The table lists the band gap and effective electron mass of 8 crystals that contain caesium. All values were calculated with PW91 in SIESTA.

\begin{tabular}{lrrr}
\hline
crystal & structure & band gap (eV) & electron mass (mₑ) \\
\hline
Cs5RbBr6 & P2/m & 4.37 & 0.331 \\
Cs2S3 & Cmc2\_1 & 1.32 & 0.678 \\
CsRbCd2F6 & Fm-3m & 3.27 & 0.414 \\
Cs2HgPdICl5 & I4mm & 1.04 & 0.713 \\
CsSbF6 & R-3 & 4.42 & 1.035 \\
Cs3Cd2PbF9 & P-3m1 & 3.28 & 0.529 \\
Cs2SnPbBr3Cl3 & Pm & 1.33 & 0.213 \\
Cs2HgPdI3Cl3 & Fmm2 & 0.93 & 0.997 \\
\hline
\end{tabular}

The largest effective electron mass in the table is that of CsSbF6. The smallest is that of Cs2SnPbBr3Cl3. For these crystals, the effective electron mass and the band gap appear unrelated.